For 8 films with (0001) faces I have computed the mean nearest-neighbour distance, surface energy, density of states near the Fermi level and work function with PBEsol, using VASP 6.6.1. The results are collected in the table below.

\begin{tabular}{lrrrrrr}
\hline
crystal & crystal structure & film & mean nearest-neighbour distance (Å) & surface energy (J/m²) & DOS within 0.2 eV of the Fermi level (states/eV per atom) & work function (eV) \\
\hline
Pt2Si3(0001) & P6\_3/mmc & 12.0 Å & 2.43 & 1.32 & 0.3 & 4.39 \\
Al(0001) & P6\_3/mmc & 11.8 Å & 2.82 & 0.98 & 0.5 & 4.12 \\
Ru(0001) & hcp & 4.2 Å & 2.51 & 2.93 & 1.3 & 5.15 \\
CoNi3(0001) & P6\_3/mmc & 8.0 Å & 2.41 & 2.26 & 1.4 & 5.20 \\
La(0001) & P6\_3/mmc & 20.5 Å & 3.54 & 0.76 & 1.4 & 3.31 \\
Zr(0001) & hcp & 5.2 Å & 2.92 & 1.69 & 1.7 & 4.14 \\
Lu(0001) & hcp & 8.0 Å & 3.30 & 1.27 & 2.1 & 3.39 \\
Pd(0001) & P6\_3/mmc & 4.5 Å & 2.73 & 1.64 & 2.4 & 5.36 \\
\hline
\end{tabular}

There is a tendency, though not a strict one, for the work function to decrease as the mean nearest-neighbour distance increases. Consider Pd(0001) and Pt2Si3(0001). The mean nearest-neighbour distance is 2.73 Å for Pd(0001) and 2.43 Å for Pt2Si3(0001), so Pd(0001) has the larger mean nearest-neighbour distance. Its work function, however, is larger: 5.36 eV, as against 4.39 eV. No crystal in the table exceeds La(0001) in mean nearest-neighbour distance (3.54 Å), and none falls below CoNi3(0001) (2.41 Å).